## Results for crystals of two elements: band gaps

The table lists the band gaps of 11 crystals of two elements, calculated with HSE06+D3(BJ) in VASP. A relaxation with r2SCAN precedes these calculations and supplies the crystal structures. The calculations do not produce the mean atomic mass. It comes directly from the chemical formula.

```
crystal,mean atomic mass (u),band gap (eV)
InAs (zinc blende),95,0.385
Rb3Bi (Fm-3m),116,0.556
CuP2 (P2_1/c),42,1.560
AgCl (P6_3/mmc),72,2.859
CuCl (wurtzite),49,2.438
K3Bi (Fm-3m),82,0.682
Cu3Bi (Fm-3m),100,0.000
InS (wurtzite),73,0.000
ZnSe (zinc blende),72,2.430
MgO (zinc blende),20,5.288
Ag2O (Pn-3m),77,1.176
```

Crystals with a higher mean atomic mass mostly have a smaller band gap. Counter to this tendency, the band gap of Rb3Bi (0.556 eV) is larger than that of InS (0.000 eV), even though the mean atomic mass of Rb3Bi is higher (116 u vs 73 u).